Crystals that contain arsenic: mean nearest-neighbour distance, density and band gap

I ran PBE calculations in CP2K for 12 crystals that contain arsenic. The table gives their mean nearest-neighbour distance, density and band gap. With PBE, calculated band gaps usually come out smaller than measured ones. PBE usually gives volumes slightly larger than measured. So its densities are slightly too low.

\begin{tabular}{lrrrr}
\hline
crystal & structure & mean nearest-neighbour distance (Å) & density (g/cm³) & band gap (eV) \\
\hline
Al4AsP3 & Cm & 2.39 & 2.7 & 1.55 \\
In3As2N & Imm2 & 2.37 & 5.7 & 0.00 \\
AlB5As6 & Pm & 2.11 & 4.7 & 0.63 \\
Ga2AsN & P3m1 & 2.13 & 5.4 & 0.00 \\
Al5InAs2P4 & Cm & 2.42 & 3.2 & 1.76 \\
Ga3AsP2 & P3m1 & 2.40 & 4.4 & 0.84 \\
AlBAs2 & P-4m2 & 2.24 & 4.2 & 0.64 \\
Al2Ga3Sb2As3 & Imm2 & 2.53 & 4.6 & 0.25 \\
NbPb2AsO6 & Amm2 & 1.96 & 7.0 & 1.62 \\
TaNbAsP & Pmm2 & 2.56 & 9.4 & 0.00 \\
Ta4AsP3 & Cm & 2.54 & 11.4 & 0.00 \\
Ta3As5 & Pmmm & 2.74 & 11.0 & 0.00 \\
\hline
\end{tabular}

Crystals with a higher density mostly have a smaller band gap. It is a tendency, not a strict rule. NbPb2AsO6 and Al2Ga3Sb2As3 go against this. NbPb2AsO6 has the higher density, 7.0 g/cm³ against 4.6 g/cm³. Yet its band gap is larger, 1.62 eV against 0.25 eV. Split the table by whether the crystals contain tantalum. The 3 that do average 0.00 eV in band gap, the others 0.81 eV.